# Fluorine-doped crystals that contain oxygen: substitution energy and maximum gap near the Fermi level

Using Quantum ESPRESSO at the PBE level, the substitution energy and maximum gap near the Fermi level were obtained for 10 fluorine-doped crystals that contain oxygen. They are listed below.

\begin{tabular}{lrrrr}
\hline
crystal & crystal structure & defect & substitution energy (eV) & max. gap near the Fermi level (eV) \\
\hline
TiO2 & I4\_1/amd & F-doped, +2.4\% biaxial strain in the (001) plane, cell of 30 atoms & -0.591 & 2.139 \\
Zr2TiGeO8 & Pmmm & F-doped, cell of 36 atoms & -0.580 & 1.493 \\
Ba2ZrTiO6 & P4mm & F-doped, cell of 40 atoms & 0.386 & 2.446 \\
Mg5ZnO6 & C2/m & F-doped, cell of 24 atoms & 1.687 & 2.836 \\
ZrTi2Pb3O9 & P4mm & F-doped, cell of 30 atoms & -0.126 & 2.148 \\
ZrO2 & Ccce & F-doped, −3.6\% biaxial strain in the (110) plane, cell of 24 atoms & 1.535 & 3.763 \\
Ta2Pb2O7 & Fd-3m & F-doped, cell of 44 atoms & -0.767 & 2.374 \\
Mg3ZnO4 & P2\_1/m & F-doped, cell of 32 atoms & 1.156 & 2.596 \\
MgZnO2 & P-6m2 & F-doped, cell of 32 atoms & 0.306 & 1.144 \\
ZnBe3O4 & Amm2 & F-doped, cell of 32 atoms & 1.751 & 2.882 \\
\hline
\end{tabular}

On the whole, the substitution energy is higher where the maximum gap near the Fermi level is larger. The tendency does not hold for F-doped Ta2Pb2O7 and F-doped MgZnO2. Although F-doped Ta2Pb2O7 has the larger maximum gap near the Fermi level of the two (2.374 eV, 1.144 eV), its substitution energy of −0.767 eV is lower than the 0.306 eV of F-doped MgZnO2. For the 4 crystals that contain zinc, the mean substitution energy is 1.225 eV. The remaining crystals give −0.024 eV. The extremes of substitution energy are F-doped ZnBe3O4 with 1.751 eV and F-doped Ta2Pb2O7 with −0.767 eV. Defect energies here are for neutral defects, with atoms exchanged with the pure elements.